Calculations with B3LYP in the unnamed code gave the band gaps of 9 crystals that contain hafnium, which are listed in the table. Before these calculations, all structures were relaxed with PBE. Unlike the other columns, the mean atomic mass came directly from the formula of each crystal.

| crystal | structure | mean atomic mass (u) | band gap (eV) |
|---|---|---|---|
| HfO2 | P4_2/nmc | 70 | 6.67 |
| Zr3HfO8 | P-4m2 | 48 | 6.06 |
| HfO2 | rutile | 70 | 5.83 |
| SrCaHf2O6 | P4/mmm | 58 | 5.63 |
| Zr3HfO8 | Immm | 48 | 5.53 |
| HfTiO4 | C2/m | 48 | 5.04 |
| CaHf2PbO6 | P4/mmm | 70 | 4.88 |
| HfCdO3 | Cm | 68 | 3.92 |
| Zr3HfS8 | P-4m2 | 59 | 2.08 |

The mean atomic mass and the band gap showed no clear relation in this table. The largest band gap in the table belonged to HfO2 (P4_2/nmc) (6.67 eV), the smallest to Zr3HfS8 (2.08 eV).